We calculated the minimum direct gaps of 6 crystals of space group Cmc2_1 that contain selenium with HSE06@PBE, using GPAW 26.7.0, and collect the results here. Structure relaxation had been done separately, with r2SCAN. Unlike the other columns, the mean atomic mass is taken from the formula rather than calculated.

| crystal | minimum direct gap (eV) | mean atomic mass (u) |
|---|---|---|
| Cs2Se3 | 1.658 | 100.5 |
| Ba2YInSe5 | 2.005 | 97.0 |
| Mg2HgSe2S | 2.481 | 73.2 |
| Mg2CdSe2S | 3.044 | 58.5 |
| Mg2PbSe2S | 3.090 | 74.3 |
| Mg2ZnSe2S | 3.489 | 50.7 |

Of all the crystals listed, Mg2ZnSe2S has the largest minimum direct gap (3.489 eV) and Cs2Se3 the smallest (1.658 eV). As a rule, the minimum direct gap is smaller where the mean atomic mass is higher, with some exceptions.

One exception is Mg2PbSe2S, with a mean atomic mass of 74.3 u and a minimum direct gap of 3.090 eV, compared with Mg2HgSe2S, with a mean atomic mass of 73.2 u and a minimum direct gap of 2.481 eV. Its mean atomic mass is higher, but its minimum direct gap is larger. Along Mg2ZnSe2S 3.489 eV, Mg2CdSe2S 3.044 eV, Mg2HgSe2S 2.481 eV, where one element moves down its group and the rest stays the same, the minimum direct gap goes down at every step.

Calculations of this kind do not show whether all of these crystals can be made. Some of them exist only on paper.